# Effective electron mass and effective hole mass of crystals that contain gallium

For 8 crystals that contain gallium, the effective electron mass and effective hole mass given here were calculated with PBE, using FLEUR. The crystal structures had been relaxed with PBEsol before these calculations were performed. The mean atomic mass in the table is not a result of the calculations but follows directly from the chemical formula.

| crystal | electron mass (mₑ) | mean atomic mass (u) | hole mass (mₑ) |
|---|---|---|---|
| VGaO4 (Cmmm) | 0.697 | 31 | 1.894 |
| ScGaN2 (R-3m) | 0.505 | 36 | 0.661 |
| ScAlGa2O6 (R3) | 0.382 | 31 | 2.150 |
| YScGaN3 (Cmmm) | 0.244 | 41 | 0.364 |
| Mg2Sc2GaInC4 (I-42m) | 0.238 | 37 | 4.460 |
| YAl2GaN4 (P-42m) | 0.238 | 34 | 1.588 |
| Ga2O3 (R-3c) | 0.229 | 37 | 1.405 |
| AlGaS3 (R3c) | 0.186 | 39 | 0.617 |

The largest effective hole mass in the table belongs to Mg2Sc2GaInC4 (4.460 mₑ), the smallest to YScGaN3 (0.364 mₑ). In general, a higher mean atomic mass goes together with a smaller effective hole mass in this set, although the relation is not strict.

An exception is Mg2Sc2GaInC4 compared with YAl2GaN4: its mean atomic mass is higher, 37 u against 34 u, yet its effective hole mass, 4.460 mₑ, is larger than the 1.588 mₑ of YAl2GaN4. Separating the 3 crystals that contain nitrogen from the others gives mean effective hole mass values of 0.871 mₑ and 2.105 mₑ respectively.